## Results for point defects in crystals that contain phosphorus: calculated defect formation energy and maximum gap near the Fermi level

Listed below are the defect formation energy and maximum gap near the Fermi level of 8 point defects in crystals that contain phosphorus, as obtained from calculations at the PBEsol level with ABINIT.

\begin{tabular}{lrrrr}
\hline
crystal & crystal structure & defect & defect formation energy (eV) & max. gap near the Fermi level (eV) \\
\hline
Al6GaAs6P & Cm & Al vacancy (site 2 of 6), cell of 27 atoms & 4.145 & 1.072 \\
GaAlP2 & P3m1 & Al-on-P antisite (site 4 of 6), cell of 36 atoms & 3.973 & 0.452 \\
Zn3P2S8 & P-4n2 & Zn vacancy (site 1 of 2), cell of 25 atoms & 2.668 & 1.829 \\
PtP2 & Pa-3 & P vacancy, cell of 23 atoms & 2.656 & 0.445 \\
Ga3AsP2 & Imm2 & Ga-on-As antisite, cell of 30 atoms & 2.268 & 0.863 \\
CuP2 & P2\_1/c & Cu vacancy, cell of 23 atoms & 0.512 & 0.667 \\
Al2GaAs2P & P3m1 & Ga-on-Al antisite (next to 1 As and 3 P), cell of 24 atoms & 0.343 & 1.169 \\
AlBP2 & R3m & B-on-Al antisite, cell of 28 atoms & 0.046 & 0.659 \\
\hline
\end{tabular}

With a defect formation energy of 4.145 eV, the Al vacancy in Al6GaAs6P stands at the top of the set. The B-on-Al antisite in AlBP2 stands at the bottom, with 0.046 eV. Within this set, the defect formation energy offers no reliable guide to the maximum gap near the Fermi level. For the Zn vacancy in Zn3P2S8 the defect formation energy is 2.668 eV, for the P vacancy in PtP2 it is 2.656 eV, practically the same. Their maximum gap near the Fermi level, however, is 1.829 eV and 0.445 eV respectively.

The defects considered carry no charge. Their energies are stated for atoms exchanged with the pure elements.